Listed here are 13 films with (100) faces with their mean nearest-neighbour distance, minimum direct gap and ionisation energy, all calculated with PBE using Quantum ESPRESSO.

```
crystal,crystal structure,film,mean nearest-neighbour distance (Å),minimum direct gap (eV),ionisation energy (eV)
In5As2P3(100),I-4m2,6.4 Å,2.60,0.9,5.01
AlGaO3(100),C2/m,11.8 Å,1.86,3.0,6.82
SnPb4Se5(100),I4/mmm,8.8 Å,2.87,0.9,4.53
GaAlN2(100),Pmn2_1,9.5 Å,1.87,2.3,5.85
HfO2(100),Pca2_1,7.9 Å,2.01,4.2,7.05
ZrTiO4(100),Pmn2_1,3.9 Å,1.85,4.2,7.55
TiO2(100),I4_1/amd,5.7 Å,1.87,2.6,6.90
Rb2S3(100),Cmc2_1,3.8 Å,2.52,1.6,4.48
AlGa4P5(100),I-4m2,5.8 Å,2.36,0.8,5.47
TiGeO4(100),P-42_1m,9.1 Å,1.86,2.1,7.86
NbVO5(100),Pmn2_1,3.7 Å,1.74,2.5,7.05
YAlGaN3(100),P2_1,10.2 Å,1.94,1.9,3.77
LaSbSe2O(100),P4/nmm,4.1 Å,2.47,1.1,5.57
```

On the whole, a larger mean nearest-neighbour distance goes with a smaller minimum direct gap. Compare HfO2(100) with TiGeO4(100): the mean nearest-neighbour distance is 2.01 Å for HfO2(100) and 1.86 Å for TiGeO4(100), so larger for HfO2(100), whereas the minimum direct gap of HfO2(100), 4.2 eV, is larger than that of TiGeO4(100), 2.1 eV.